## Crystals of three elements: calculated elastic constant C11, shear modulus, formation energy and elastic constant C44

This table collects calculated elastic constant C11, shear modulus, formation energy and elastic constant C44 for 10 crystals of three elements, obtained with GAM in VASP 6.6.1.

| crystal | structure | C11 (GPa) | shear modulus (GPa) | formation energy (eV/atom) | C44 (GPa) |
|---|---|---|---|---|---|
| AgPN2 | I-42d | 287.82 | 87.0 | 0.0497 | 116 |
| SrB2C2 | I4/mcm | 381.19 | 92.3 | -0.0156 | 53 |
| Al2NiAg | Heusler | 151.01 | 50.0 | -0.1881 | 92 |
| SrIrAs | P6_3/mmc | 149.33 | 29.1 | -0.3322 | 23 |
| NiPt2Sn | P4/mmm | 243.47 | 88.5 | -0.4811 | 112 |
| TaAl3Ni2 | P4/mmm | 282.45 | 95.0 | -0.5304 | 142 |
| NbAl3Ni2 | P4/mmm | 264.23 | 93.2 | -0.5647 | 138 |
| Al2NiRh | Heusler | 199.04 | 66.0 | -0.8114 | 126 |
| SrCa2Te3 | P-3m1 | 57.02 | 20.2 | -1.2777 | 23 |
| SrCa2S3 | P-3m1 | 98.17 | 36.1 | -1.8197 | 39 |

The mean elastic constant C44 is 34 GPa for the 4 crystals that contain strontium and 121 GPa for the others. In general, the shear modulus is higher where the elastic constant C44 is higher. Al2NiRh has a higher elastic constant C44 than SrB2C2, 126 GPa against 53 GPa. Its shear modulus is nevertheless lower, 66.0 GPa against 92.3 GPa.